# Crystals that contain caesium: minimum optical phonon frequency, density and mean nearest-neighbour distance

Below you'll find minimum optical phonon frequency, density and mean nearest-neighbour distance for 6 crystals that contain caesium. These are calculated values. I used MACE with MACE-MPA-0.

| crystal | structure | min. optical phonon at Γ (cm⁻¹) | density (g/cm³) | mean nearest-neighbour distance (Å) |
|---|---|---|---|---|
| CsS2O6 | R-3m | −550.5 | 4.65 | 1.8514 |
| CsPbF3 | cubic perovskite | −28.3 | 5.57 | 2.6577 |
| CsLi2Sb | Heusler | 77.9 | 4.02 | 3.3033 |
| CsCa2Nb3O10 | P4/mmm | −106.2 | 4.42 | 2.0990 |
| Cs2CdFeGe6N6 | Fm-3m | −131.1 | 3.08 | 2.1133 |
| CsNaCd8Sb6 | Pmmm | −57.1 | 5.78 | 3.0602 |

If you sort by mean nearest-neighbour distance, the minimum optical phonon frequency mostly rises along with it. A larger mean nearest-neighbour distance tends to mean a higher minimum optical phonon frequency. Compare Cs2CdFeGe6N6 with CsCa2Nb3O10. Cs2CdFeGe6N6 has a larger mean nearest-neighbour distance (2.1133 Å against 2.0990 Å). Its minimum optical phonon frequency, though, is lower: −131.1 cm⁻¹ against −106.2 cm⁻¹. The highest minimum optical phonon frequency in the table belongs to CsLi2Sb (77.9 cm⁻¹). The lowest belongs to CsS2O6 (−550.5 cm⁻¹). A minus sign in the phonon table marks an imaginary frequency. Where you see one, the structure is not stable as given. Calculations like these cannot show that every crystal here can be made. Some of them are only known on paper.